# Table: volume per atom and formation energy, crystals of space group I4_1/amd

For each of 13 crystals of space group I4_1/amd, the volume per atom and formation energy were calculated with SevenNet-0, using SevenNet 0.13.0, and are entered in the table.

```
crystal  volume per atom (Å³)  formation energy (eV/atom)
LuVS4                   23.67                     -1.0825
SrSi2                   23.20                     -0.3874
BaAg2O2                 19.48                     -1.1799
BaCu2O2                 16.99                     -1.3812
LaAgO2                  16.87                     -2.1296
NdAgO2                  16.13                     -2.0778
SrCu2O2                 15.04                     -1.4018
ZrO2                    14.92                     -3.3581
DyAgO2                  14.66                     -2.2094
YPO4                    12.33                     -3.0676
ZrHfO4                  11.13                     -3.4098
MgZnF4                  10.60                     -2.7524
SiO2                     8.75                     -2.5801
```

- The highest formation energy in the table is that of SrSi2 (-0.3874 eV/atom), the lowest that of ZrHfO4 (-3.4098 eV/atom).
- The volume per atom broadly follows the formation energy: a higher formation energy usually comes with a larger volume per atom.
- The trend fails for SiO2 and ZrO2. Although the formation energy of SiO2 is higher (-2.5801 eV/atom, against -3.3581 eV/atom), its volume per atom is smaller, at 8.75 Å³ against 14.92 Å³.
- Taking only the 10 crystals that contain oxygen gives a mean formation energy of -2.2795 eV/atom. All other entries give -1.4074 eV/atom.